A table of single layers with their energy above the bulk, maximum atomic spin moment and mean nearest-neighbour distance

For 14 single layers, the energy above the bulk, maximum atomic spin moment and mean nearest-neighbour distance given below were calculated with LDA using CP2K.

| crystal | energy above the bulk (J/m²) | max. spin moment of an atom (μB) | mean nearest-neighbour distance (Å) |
|---|---|---|---|
| MnFeTe2 | 0.4 | 2.4 | 2.54 |
| CrTe2 | 0.4 | 2.9 | 2.65 |
| CrBrO | 0.2 | 3.0 | 2.10 |
| CrPSe4 | 0.2 | 3.0 | 2.26 |
| CrGaS2Br2 | 0.2 | 3.1 | 2.41 |
| CrSBr | 0.2 | 3.1 | 2.38 |
| CrBr3 | 0.1 | 3.2 | 2.46 |
| CrGeTe3 | 0.2 | 3.4 | 2.56 |
| MnPSe3 | 0.2 | 4.3 | 2.29 |
| MnBi2Te2Se2 | 0.3 | 4.5 | 2.83 |
| MnBiSbTe4 | 0.3 | 4.5 | 2.92 |
| MnBi2Te4 | 0.3 | 4.6 | 2.94 |
| MnBi2Te2S2 | 0.4 | 4.6 | 2.77 |
| MnI2 | 0.1 | 4.7 | 2.84 |

The largest maximum atomic spin moment belongs to MnI2, at 4.7 μB. The smallest belongs to MnFeTe2, at 2.4 μB. The maximum atomic spin moment and the mean nearest-neighbour distance tend to rise together: a larger maximum atomic spin moment usually means a larger mean nearest-neighbour distance.

The tendency does not hold for MnPSe3 and CrTe2. Although MnPSe3 has the larger maximum atomic spin moment, 4.3 μB compared with 2.9 μB, its mean nearest-neighbour distance of 2.29 Å is smaller than the 2.65 Å of CrTe2. Of the crystals listed, 4 contain bismuth. Their mean maximum atomic spin moment is 4.5 μB, compared with 3.3 μB for the others.